**Results for sheets that contain indium: interlayer binding energy, mean nearest-neighbour distance and layer spacing**

Each row of the table is one of 7 sheets that contain indium, with its interlayer binding energy, mean nearest-neighbour distance and layer spacing as obtained from MACE-MPA-0+D3(BJ) calculations in MACE 0.3.16.

| crystal | form | binding energy of the two layers (J/m²) | mean nearest-neighbour distance (Å) | layer spacing (Å) |
|---|---|---|---|---|
| GaInS2 | turned 180°, S over In | 0.3440 | 2.452 | 8.05 |
| GaInSeS | turned 180°, Se over S | 0.1944 | 2.525 | 8.64 |
| InS | turned 180°, S over a hollow | 0.3000 | 2.535 | 8.23 |
| GaInSe2 | parallel, Se over Se | 0.1603 | 2.583 | 9.22 |
| GaInTeSe | parallel, Te over In | 0.2907 | 2.637 | 8.33 |
| InSe | turned 180°, Se over Se | 0.1629 | 2.665 | 9.39 |
| InSbTe2Se | parallel, Te over In | 0.4128 | 2.922 | 9.83 |

The mean nearest-neighbour distance mostly follows the layer spacing, so that a larger layer spacing tends to come with a larger mean nearest-neighbour distance. This does not hold for GaInSeS and InS. Although GaInSeS has the larger layer spacing of the two (8.64 Å against 8.23 Å), its mean nearest-neighbour distance is smaller, at 2.525 Å against 2.535 Å. Among the crystals, 3 contain sulfur. Their mean layer spacing is 8.31 Å, compared with 9.19 Å for the remaining ones.